All entries in the table come from LDA calculations in GPAW 26.7.0 and give the effective electron mass and band gap of 12 crystals that contain cadmium. The structures had been relaxed with PBEsol before these calculations. These results do not establish that every crystal listed can be made. Some exist only as computed structures.

| crystal | electron mass (mₑ) | band gap (eV) |
|---|---|---|
| Na6CdCl8 (Fm-3m) | 0.444 | 3.93 |
| MgAl4CdO8 (F-43m) | 0.345 | 3.56 |
| Na6CdBr8 (Fm-3m) | 0.360 | 3.15 |
| SrCdS2O8 (Amm2) | 0.527 | 2.87 |
| Mg3CdTe4 (Cm) | 0.142 | 1.65 |
| Mg3ZnCd2Se6 (P1) | 0.123 | 1.33 |
| MgZn8CdSe10 (Pm) | 0.087 | 1.02 |
| Ga2CdO4 (Cc) | 0.199 | 0.98 |
| Zn3CdSe4 (P-43m) | 0.071 | 0.84 |
| AlCd2CuTe4 (I-42m) | 0.067 | 0.69 |
| MgCd2Te2Se (P3m1) | 0.082 | 0.68 |
| Cd6TeSe3S2 (P31m) | 0.061 | 0.60 |

Across the table, a larger band gap and a larger effective electron mass generally occur together. MgAl4CdO8 runs against this trend: its band gap is larger than that of SrCdS2O8 (3.56 eV against 2.87 eV), yet its effective electron mass is smaller (0.345 mₑ against 0.527 mₑ). Grouping the crystals by whether they contain selenium gives a mean band gap of 0.89 eV for the 5 that do and 2.40 eV for the others. Na6CdCl8 has the largest band gap (3.93 eV) and Cd6TeSe3S2 the smallest band gap (0.60 eV).